**Calculated minimum direct gap, volume per atom and density of crystals of four elements**

We report calculated minimum direct gap, volume per atom and density for 7 crystals of four elements. Calculations used rev-vdW-DF2 in VASP 6.6.1.

```
crystal,structure,minimum direct gap (eV),volume per atom (Å³),density (g/cm³)
Al3B3PN5,P-6m2,0.216,13.39,2.2
ZnGeCS,Pmm2,0.737,15.80,4.8
TiZnAs2S8,C2,0.303,22.33,3.2
ZrHfPtSe6,R3,0.888,24.04,7.2
Sc3SbTe4Se2,Pm,0.547,28.22,5.4
Sc2GeSb2Te7,P3m1,0.524,30.26,5.9
Sc2GeSb2Te7,P-3m1,0.494,30.53,5.9
```

- The minimum direct gap of ZrHfPtSe6, 0.888 eV, is the maximum of the set. The minimum, 0.216 eV, belongs to Al3B3PN5.
- The data show a general trend of minimum direct gap rising with density.
- Sc2GeSb2Te7 (P-3m1) deviates from this trend: its density (5.9 g/cm³) exceeds that of ZnGeCS (4.8 g/cm³), yet its minimum direct gap (0.494 eV) is smaller than that of ZnGeCS (0.737 eV).